## Mean nearest-neighbour distance and electron affinity across films that contain lead, as calculated

Using PBE as implemented in VASP, we computed the mean nearest-neighbour distance and electron affinity of 8 films that contain lead, and the table shows them side by side.

```
crystal             crystal structure    film  mean nearest-neighbour distance (Å)  electron affinity (eV)
Sn2Pb3Se3S2(11-20)               R-3m   8.6 Å                               2.7629                   3.531
SnPbTeS(11-20)                    R3m   4.4 Å                               2.7605                   3.432
TiSnPb2O6(100)                   I4/m   5.7 Å                               1.9941                   2.060
PbF2(111)                    fluorite  13.8 Å                               2.5075                   2.417
SnPb4Te4Se(100)                  Imm2   9.1 Å                               3.0047                   3.838
CdPbTe2(11-20)                   R-3m   6.7 Å                               2.9416                   4.516
Pb3TeSeS(11-20)                  P3m1   6.6 Å                               2.7939                   3.931
SnPbTeSe(11-20)                   R3m   6.7 Å                               2.8158                   3.977
```

A larger mean nearest-neighbour distance generally goes with a larger electron affinity here, although individual crystals may not follow it. One pair that goes against it is SnPb4Te4Se(100) and SnPbTeSe(11-20). Although SnPb4Te4Se(100) has the larger mean nearest-neighbour distance, 3.0047 Å compared with 2.8158 Å, its electron affinity of 3.838 eV is smaller than the 3.977 eV of SnPbTeSe(11-20). Among the 5 crystals that contain tellurium, the mean electron affinity is 3.939 eV, compared with 2.669 eV among the others.